Computed minimum direct gaps across crystals that contain boron

This section collects minimum direct gaps for 12 crystals that contain boron. The values are results of HSE06@PBE calculations carried out with GPAW 26.7.0. Structural relaxation had been done separately, with LDA, prior to the calculations reported here. Unlike the other columns, the mean atomic mass is taken from the formula and not from the calculations.

| crystal | minimum direct gap (eV) | mean atomic mass (u) |
|---|---|---|
| ZnAlBS4 (I-4) | 4.014 | 33 |
| In3BN4 (P3m1) | 1.219 | 51 |
| B3SbAs2 (Imm2) | 1.985 | 51 |
| In2BAsP2 (Imm2) | 1.421 | 63 |
| B2PN (R3m) | 2.372 | 17 |
| Ga2BP3 (Cc) | 2.204 | 41 |
| BN (zinc blende) | 10.720 | 12 |
| In5BN6 (P31m) | 1.172 | 56 |
| KNa2BN2 (I4/mmm) | 3.805 | 21 |
| Al5BPN5 (P3m1) | 2.456 | 21 |
| AlBN2 (P-4m2) | 4.463 | 16 |
| BP (zinc blende) | 4.356 | 21 |

The mean atomic mass and the minimum direct gap tend to move in opposite directions: a higher mean atomic mass usually comes with a smaller minimum direct gap. Not every pair follows the rule. For ZnAlBS4 the mean atomic mass is 33 u and for B2PN it is 17 u, yet the minimum direct gap of ZnAlBS4 (4.014 eV) is larger than that of B2PN (2.372 eV). The 3 crystals that contain indium have a mean minimum direct gap of 1.271 eV, the others one of 4.042 eV. The minimum direct gap ranges from 1.172 eV for In5BN6 to 10.720 eV for BN.